Computed maximum atomic spin moments of crystals of space group P31c

Below are 15 crystals of space group P31c. Their maximum atomic spin moments come from calculations with r2SCAN, run in VASP 6.6.1. A different method, PBE+U, was used to relax the structures first. One column needs no calculation at all. The mean atomic mass comes straight from the chemical formula.

| crystal | mean atomic mass (u) | max. spin moment of an atom (μB) |
|---|---|---|
| RbVCuO4 | 37.7 | 0.6 |
| Li2MgV3O8 | 22.8 | 1.0 |
| Li2V3ZnO8 | 25.7 | 1.0 |
| Li2V3NiO8 | 25.2 | 1.1 |
| NiBi3O6 | 78.2 | 1.7 |
| VAgPdF6 | 42.1 | 1.7 |
| Mn3Cu2BiO8 | 44.9 | 3.6 |
| VMn3Ag2O8 | 40.0 | 3.8 |
| Na2Mn3SbO8 | 32.9 | 3.8 |
| MnBi3O6 | 77.8 | 3.8 |
| FeBi3O6 | 77.9 | 3.9 |
| RbFeSnO4 | 46.3 | 4.0 |
| V3MnAg2O8 | 39.4 | 4.4 |
| Li2V3MnO8 | 25.0 | 4.4 |
| V3MnCu2O8 | 33.1 | 4.4 |

Put the maximum atomic spin moment column next to the mean atomic mass column and no pattern appears. In this set there is no clear link between them. The 7 crystals that contain manganese have a mean maximum atomic spin moment of 4.0 μB. For the rest, the mean is 1.9 μB.